Listed here are minimum direct gap, effective hole mass and effective electron mass for 9 crystals of three elements. The values were obtained from calculations with GLLB-SC in GPAW 26.7.0. Before these calculations, the structures were relaxed with PBEsol.

```
crystal,structure,minimum direct gap (eV),hole mass (mₑ),electron mass (mₑ)
Hf3SnO8,Amm2,5.588,1.79,0.58
HfSiO4,Cmmm,4.541,2.04,0.60
MgGeN2,I-42d,4.536,0.65,0.27
Mg3Te2Se,I-4m2,4.232,0.57,0.25
Hf3Ge3N8,P-6,3.196,1.89,0.35
Al2InN3,I-4m2,3.125,0.64,0.24
ZrSn3S8,R-3m,1.754,0.93,0.44
CdGeN2,R-3m,1.408,0.67,0.12
Pb3Te2S,I4/mmm,0.723,0.16,0.19
```

Where the effective electron mass is larger, the effective hole mass is usually larger too. Not all crystals follow this pattern. For Mg3Te2Se, the effective electron mass is 0.25 mₑ and thus larger than the 0.12 mₑ of CdGeN2, while the effective hole mass of Mg3Te2Se (0.57 mₑ) is smaller than that of CdGeN2 (0.67 mₑ). A mean effective electron mass of 0.51 mₑ is found for the 3 crystals that contain hafnium. For the others, the mean is 0.25 mₑ.